### Computed bulk modulus and minimum optical phonon frequency for crystals that contain bromine

Calculated values of bulk modulus and minimum optical phonon frequency for 9 crystals that contain bromine are collected in the table. All calculations used PET-OMat-S and were run in UPET 0.3.1.

| crystal | structure | bulk modulus (GPa) | min. optical phonon at Γ (cm⁻¹) |
|---|---|---|---|
| Ni2PBr | P-4m2 | 69.39 | 106 |
| Co2BrN | P3m1 | 50.31 | 97 |
| MnPBr | Pca2_1 | 81.75 | 84 |
| CaMgAsBr | Pmm2 | 23.39 | 60 |
| Sr4GeBr4 | P-43m | 22.77 | 46 |
| Ag3BrCl2 | Immm | 40.35 | 35 |
| Li2IBr | R3m | 15.68 | 33 |
| Cs2MoBr3Cl3 | R3m | 8.61 | 29 |
| K2CuPbBr6 | Fm-3m | 25.10 | -37 |

Ordered by minimum optical phonon frequency, the crystals fall roughly into the same order of bulk modulus. One departure from this trend concerns CaMgAsBr and Ag3BrCl2. Although the minimum optical phonon frequency of CaMgAsBr is higher (60 cm⁻¹ versus 35 cm⁻¹), its bulk modulus is lower (23.39 GPa versus 40.35 GPa). A further exception is Sr4GeBr4, which has a higher minimum optical phonon frequency than K2CuPbBr6 (46 cm⁻¹ against -37 cm⁻¹) but a lower bulk modulus (22.77 GPa against 25.10 GPa). The phonon frequencies listed here follow the usual convention: imaginary frequencies appear as negative values, and their presence means the structure is not stable as given. Some of the crystals considered exist only on paper, and calculations of this kind cannot show whether all of them can be made.